# Calculated minimum optical phonon frequency, elastic constant C33 and Poisson's ratio for crystals that contain germanium

We calculated the minimum optical phonon frequency, elastic constant C33 and Poisson's ratio of 16 crystals that contain germanium with PET-OMAD-S, using UPET 0.3.1, and collected the results in the table below.

```
crystal,structure,min. optical phonon at Γ (cm⁻¹),C33 (GPa),Poisson's ratio
ScCdGe,P6_3mc,53.88,111.1,0.3720
SrAgGe3,I4mm,63.59,90.9,0.3512
TiTaGe2,R-3m,137.81,175.5,0.3051
GeSn2Se2S,P3m1,41.56,49.5,0.3010
La3Ge2N3O4,I-4m2,66.96,330.6,0.2792
Ge7Sn3,R3m,31.85,102.5,0.2775
Ge3SeS2,P-3m1,-86.89,95.9,0.2759
Si4Ge5Sn,I-4m2,45.53,104.6,0.2731
Ge5Sn,I-4m2,53.01,87.8,0.2722
Si4Ge3Sn2C3,P3m1,46.83,232.7,0.2710
MgGa2GeN4,I-4,194.88,249.3,0.2672
Si7Ge8Sn,P-4m2,39.99,111.6,0.2607
CaCo2Ge2,I4/mmm,142.62,156.6,0.2507
SiGe,P-6m2,66.85,161.5,0.2451
Li13Ge5,P-3m1,48.95,108.3,0.1977
WSiGe,I4mm,183.68,451.6,0.1950
```

In general, a higher elastic constant C33 went together with a higher minimum optical phonon frequency, although not in every case. The tendency did not hold for Si7Ge8Sn compared with SrAgGe3: with a higher elastic constant C33 (111.6 GPa against 90.9 GPa), Si7Ge8Sn had a lower minimum optical phonon frequency, 39.99 cm⁻¹ against 63.59 cm⁻¹. Imaginary phonon frequencies were listed as negative values in the table, and their presence showed that the structure was unstable in the form considered.